Using the unnamed code with r2SCAN, I calculated the surface energy, mean nearest-neighbour distance and ionisation energy of 8 films that contain barium, and these are the values.

| crystal | crystal structure | film | surface energy (J/m²) | mean nearest-neighbour distance (Å) | ionisation energy (eV) |
|---|---|---|---|---|---|
| ThBaTe4(110) | C2/m | 5.7 Å | 0.4 | 3.00 | 5.4 |
| Ba2CdAs2(100) | Cmc2_1 | 9.1 Å | 0.8 | 2.87 | 3.4 |
| Ba2HfO4(001) | I4/mmm | 20.0 Å | 0.6 | 2.26 | 3.8 |
| BaMgF4(010) | Cmc2_1 | 21.9 Å | 0.4 | 2.07 | 8.5 |
| BaCl2(10-10) | P-62m | 20.7 Å | 0.3 | 3.11 | 7.2 |
| Ba3Lu2O6(101) | I4/mmm | 8.4 Å | 0.8 | 2.25 | 4.2 |
| Ba3IrO6(010) | C2/m | 12.0 Å | 0.8 | 2.14 | 3.9 |
| Ba2ZnAsN(010) | P2_1/m | 6.2 Å | 0.9 | 2.24 | 3.0 |

The surface energy and the ionisation energy tend to run against each other: a higher surface energy mostly comes with a lower ionisation energy. An exception to this tendency: Ba3Lu2O6(101) has a surface energy of 0.8 J/m², above the 0.6 J/m² of Ba2HfO4(001), but its ionisation energy (4.2 eV) is higher than that of Ba2HfO4(001) (3.8 eV). Ba2ZnAsN(010) has the highest surface energy in the table (0.9 J/m²), and BaCl2(10-10) has the lowest surface energy (0.3 J/m²).